## Crystals of space group I4/mmm, computed Fermi velocity and degree of spin polarisation near the Fermi level

Below are Fermi velocity and degree of spin polarisation near the Fermi level of 10 crystals of space group I4/mmm. The values come from WC calculations run in FLEUR. The crystal structures used here had been relaxed with PBEsol. Mean atomic mass follows directly from composition and needs no calculation.

```
crystal  mean atomic mass (u)  mean Fermi velocity (×10⁵ m/s)  degree of spin polarisation (%)
FeNi2                    57.7                             3.6                               49
VPt3                    159.0                             3.0                               26
Co3Ni                    58.9                             3.1                               70
TiAu2                   147.3                             2.1                               36
Fe2Ni                    56.8                             3.5                                6
Co2NiCu                  60.0                             2.7                               72
VPd3                     92.6                             2.9                               22
VCd3                     97.0                             3.4                               33
Fe2Pd                    72.7                             3.5                               59
Fe2CoPt                  91.4                             3.0                               29
```

The table gives no clear connection between degree of spin polarisation near the Fermi level and mean atomic mass.